Crystals of space group C2/m that contain oxygen and their volume per atom, Debye temperature, shear modulus and longitudinal speed of sound

We calculated the volume per atom, Debye temperature, shear modulus and longitudinal speed of sound of 16 crystals of space group C2/m that contain oxygen with SevenNet-0 in SevenNet 0.13.0. The results are collected in the table below.

| crystal | volume per atom (Å³) | elastic Debye temperature (K) | shear modulus (GPa) | longitudinal speed of sound (km/s) |
|---|---|---|---|---|
| Bi4SbIO4 | 21.86 | 172.3 | 18 | 2.57 |
| LiInO | 16.84 | 230.6 | 14 | 3.95 |
| Ba2LaVO6 | 15.62 | 281.7 | 26 | 5.10 |
| LaYCu2O4 | 17.03 | 292.6 | 26 | 5.20 |
| Na3LiH8Cl4O4 | 13.71 | 338.0 | 10 | 4.39 |
| HfGeO4 | 13.10 | 352.2 | 41 | 5.44 |
| NaLi3H8Cl4O4 | 12.28 | 358.5 | 11 | 4.69 |
| AlIn2Cu3O6 | 12.93 | 358.9 | 37 | 5.63 |
| ZrRuPb2O6 | 13.57 | 359.9 | 57 | 5.25 |
| Cu4SiSnO8 | 10.90 | 372.7 | 35 | 5.61 |
| ScTaO4 | 14.04 | 408.6 | 50 | 6.19 |
| Na2ZnSnO4 | 11.94 | 455.1 | 50 | 5.76 |
| Ca2YRuO6 | 13.35 | 475.1 | 52 | 6.74 |
| Lu2AlGaO6 | 11.20 | 476.0 | 83 | 5.85 |
| Li3AlGa2O6 | 8.90 | 621.3 | 66 | 6.96 |
| MgSiO3 | 10.37 | 720.6 | 73 | 7.97 |

The largest volume per atom in the table belongs to Bi4SbIO4 (21.86 Å³), and the smallest to Li3AlGa2O6 (8.90 Å³). When the crystals are compared by Debye temperature, those with a higher Debye temperature mostly have a smaller volume per atom.

Compare ScTaO4 and HfGeO4. ScTaO4 has the higher Debye temperature, 408.6 K against 352.2 K. Its volume per atom, however, is larger: 14.04 Å³ against 13.10 Å³. If we take the 3 crystals that contain aluminium, their average volume per atom is 11.01 Å³. The remaining crystals average 14.20 Å³.